**Drude plasma energy and electron mean free path at 300 K for crystals that contain molybdenum**

We calculated the Drude plasma energy and electron mean free path at 300 K of 10 crystals that contain molybdenum with r2SCAN, using the unnamed plane-wave code. The values are collected below.

```
crystal,Drude plasma energy (eV),electron mean free path at 300 K (nm)
TaMo2 (P-3m1),7.404,17.9
TaNb2MoC2 (P3m1),4.084,8.3
TaW2Mo3 (P4/mmm),6.998,19.4
Nb2Mo3 (I4/mmm),7.159,16.7
Mo2Si3Ge (Amm2),2.225,36.2
TiTaMo2 (Heusler),7.836,4.1
Zr3Mo2 (R-3m),3.972,2.6
ZrMoSi (Fmmm),3.590,3.1
TaMo3 (Fm-3m),7.434,14.6
TaNb2Mo3 (P4/mmm),7.809,15.0
```

The electron mean free path at 300 K is longest for Mo2Si3Ge and shortest for Zr3Mo2, with values of 36.2 nm and 2.6 nm. We see no clear link between the Drude plasma energy and the electron mean free path at 300 K among these crystals.